The table below lists the density of states near the Fermi level, mean nearest-neighbour distance, electron–phonon coupling constant and phonon-limited resistivity at 300 K of 13 crystals that contain silicon, all calculated with r2SCAN in the unnamed plane-wave code.

| crystal | DOS within 0.2 eV of the Fermi level (states/eV per atom) | mean nearest-neighbour distance (Å) | electron–phonon coupling λ | resistivity from phonons at 300 K (μΩ cm) |
|---|---|---|---|---|
| Nb2NiSi2 (Immm) | 0.263 | 2.4153 | 0.17 | 25 |
| Zr2TaSi2 (P4/mbm) | 0.382 | 2.5918 | 0.17 | 15 |
| TiNbSi3Ge (C2) | 0.247 | 2.5581 | 0.20 | 13 |
| CoPtSi2 (Pmc2_1) | 0.195 | 2.2864 | 0.28 | 26 |
| HfNbSi (Ima2) | 0.548 | 2.6622 | 0.38 | 30 |
| TiVWSi6 (P2) | 0.374 | 2.4961 | 0.40 | 39 |
| TiWSi2Ge2 (F222) | 0.336 | 2.5297 | 0.41 | 42 |
| ZrTa2NbSi2 (Fmm2) | 0.586 | 2.6362 | 0.44 | 34 |
| La2SiGe (Amm2) | 0.820 | 2.8886 | 0.50 | 65 |
| LaZnSi (P6_3/mmc) | 0.635 | 2.7107 | 0.53 | 55 |
| TaMo2SiC4 (P3m1) | 0.248 | 1.9887 | 0.57 | 49 |
| NiIrSi2 (Pmm2) | 0.272 | 2.3540 | 0.60 | 26 |
| ZrVSi2 (P4/mmm) | 0.732 | 2.5678 | 1.35 | 98 |

As a rule, though not in every case, the crystals with a larger electron–phonon coupling constant are also those with a higher phonon-limited resistivity at 300 K. NiIrSi2 and TiWSi2Ge2 run against this tendency. Although the electron–phonon coupling constant of NiIrSi2 is larger, 0.60 as against 0.41, its phonon-limited resistivity at 300 K (26 μΩ cm) is lower than that of TiWSi2Ge2 (42 μΩ cm).